**Point defects in crystals that contain silicon: change in volume per atom and distance to the site's neighbours**

Calculations with PET-OMat-S in UPET provided the change in volume per atom and distance to the site's neighbours for the 12 point defects in crystals that contain silicon in the following table.

| crystal | crystal structure | defect | change in volume (%) | mean distance to neighbours (Å) |
|---|---|---|---|---|
| NbSiC2 | R3m | B-doped, cell of 28 atoms | −2.3 | 1.771 |
| Si4GeC3 | Amm2 | As-doped, cell of 32 atoms | −0.1 | 2.247 |
| NbNiSi | half-Heusler | 25% Co | −0.4 | 2.443 |
| NiSi | P2_13 | 12.5% Cu | 1.8 | 2.483 |
| Si5Ge3SnC3 | Cm | Sb-doped, cell of 24 atoms | 2.6 | 2.512 |
| Si3Ge8Sn5 | Pm | 6.25% P | −0.2 | 2.563 |
| Si5Ge7 | Cm | In-doped, cell of 36 atoms | 1.5 | 2.563 |
| Si2Ge13Sn | P3m1 | 7.69% In | 2.7 | 2.680 |
| HfTiSi2 | Pmn2_1 | 12.5% Zr | 1.2 | 2.710 |
| HfSi | Pnma | Zr-doped, cell of 32 atoms | 0.2 | 2.768 |
| Mg6SiGe2 | Immm | 25% Sb | 3.6 | 2.934 |
| TiSiGe | P2 | 25% Sc | 3.8 | 2.957 |

There is a tendency for the distance to the site's neighbours to be larger where the change in volume per atom is larger. Compared with Zr-doped HfSi, Sb-doped Si5Ge3SnC3 has the larger change in volume per atom (2.6 % against 0.2 %), but its distance to the site's neighbours, 2.512 Å, is smaller than the 2.768 Å of Zr-doped HfSi.